**Density of states near the Fermi level, density and volume per atom computed for crystals that contain zirconium**

VASP was used to calculate the density of states near the Fermi level, density and volume per atom of 10 crystals that contain zirconium with SOGGA, and the results were entered in the table.

| crystal | structure | DOS within 0.2 eV of the Fermi level (states/eV per atom) | density (g/cm³) | volume per atom (Å³) |
|---|---|---|---|---|
| ZrPt8 | I4/mmm | 0.897 | 20.003 | 15.24 |
| Zr4CN2 | I-4m2 | 0.601 | 6.963 | 13.80 |
| ZrHf3C4 | Cmmm | 0.145 | 11.418 | 12.27 |
| ZrHf2CN2 | Imm2 | 0.260 | 11.523 | 11.73 |
| ZrNb3C4 | Cmmm | 0.346 | 7.678 | 11.30 |
| ZrTa3C4 | Pmmm | 0.320 | 12.564 | 11.27 |
| ZrTa3C4 | Cmmm | 0.294 | 12.565 | 11.27 |
| ZrMo2CN2 | Imm2 | 0.397 | 8.328 | 10.74 |
| ZrTi3C4 | Cmmm | 0.155 | 5.551 | 10.58 |
| ZrV2CN2 | Imm2 | 0.574 | 6.593 | 9.79 |

Sorting the crystals by volume per atom left their values of density of states near the Fermi level without any clear pattern. The highest density of states near the Fermi level was calculated for ZrPt8, at 0.897 states/eV per atom, and the lowest density of states near the Fermi level for ZrHf3C4, at 0.145 states/eV per atom.